This data set lists the formation energy and degree of spin polarisation near the Fermi level of 9 crystals that contain iron. All values were calculated with rVV10 in VASP.

```json
[
  {"crystal": "CdFeBr4", "structure": "C2/m", "formation energy (eV/atom)": -0.8737, "degree of spin polarisation (%)": 100},
  {"crystal": "NbFeS4", "structure": "P-6m2", "formation energy (eV/atom)": -0.7471, "degree of spin polarisation (%)": 23},
  {"crystal": "FeBr2", "structure": "CdI2 type", "formation energy (eV/atom)": -0.6700, "degree of spin polarisation (%)": 100},
  {"crystal": "FeCoNi2B2", "structure": "Fmm2", "formation energy (eV/atom)": -0.1938, "degree of spin polarisation (%)": 38},
  {"crystal": "Fe2P2Se3S3", "structure": "Cm", "formation energy (eV/atom)": -0.1921, "degree of spin polarisation (%)": 23},
  {"crystal": "MnFePBr", "structure": "Pmm2", "formation energy (eV/atom)": -0.1170, "degree of spin polarisation (%)": 43},
  {"crystal": "FePd2", "structure": "P-3m1", "formation energy (eV/atom)": -0.0341, "degree of spin polarisation (%)": 65},
  {"crystal": "FeTe", "structure": "P4/nmm", "formation energy (eV/atom)": 0.0028, "degree of spin polarisation (%)": 29},
  {"crystal": "FeCo2", "structure": "P-3m1", "formation energy (eV/atom)": 0.0439, "degree of spin polarisation (%)": 59}
]
```

- Across these entries, degree of spin polarisation near the Fermi level does not follow formation energy in any obvious way.
- Taking only the 3 crystals that contain bromine, the mean formation energy comes to −0.5536 eV/atom. The other crystals give a mean of −0.1867 eV/atom.
- At 0.0439 eV/atom, the formation energy of FeCo2 is the highest in the table, whereas that of CdFeBr4, at −0.8737 eV/atom, is the lowest.